Worked example with crystals of two elements and their longitudinal speed of sound and elastic constant C44

Each row of the table below is one of 20 crystals of two elements. The columns give the longitudinal speed of sound and elastic constant C44, which we calculated with r2SCAN in the unnamed code.

| crystal | longitudinal speed of sound (km/s) | C44 (GPa) |
|---|---|---|
| GaN (rock salt) | 7.9 | 235 |
| NiW3 (Cu3Au type) | 4.8 | 157 |
| TaSi2 (P6_422) | 6.7 | 150 |
| AlNi (CsCl type) | 6.9 | 135 |
| WGe2 (P6_222) | 5.3 | 105 |
| Nb3Se4 (P6_3/m) | 4.6 | 63 |
| Si5Ge (P3m1) | 8.0 | 61 |
| LiGa (Fd-3m) | 4.9 | 56 |
| CdO (rock salt) | 5.2 | 52 |
| SiGe (P-6m2) | 6.5 | 50 |
| MoPb2 (P6_222) | 3.5 | 47 |
| GeSn (zinc blende) | 4.3 | 45 |
| WPb2 (P6_422) | 3.2 | 40 |
| PdPb (NiAs type) | 3.2 | 40 |
| MgCu2 (P6/mmm) | 5.0 | 31 |
| SnSe2 (Fd-3m) | 3.5 | 30 |
| PtSe (P4_2/mmc) | 3.8 | 18 |
| ThMg2 (cubic Laves) | 3.6 | 17 |
| CsF (rock salt) | 2.9 | 7 |
| KCl (rock salt) | 4.1 | 6 |

The elastic constant C44 and the longitudinal speed of sound tended to move together. Crystals whose elastic constant C44 was higher mostly had a longitudinal speed of sound that was higher. Not all crystals followed this. Compared with KCl, WPb2 had a higher elastic constant C44, 40 GPa against 6 GPa, and still a lower longitudinal speed of sound, 3.2 km/s against 4.1 km/s. The highest elastic constant C44 in the table belonged to GaN, with 235 GPa, and the lowest to KCl, with 6 GPa.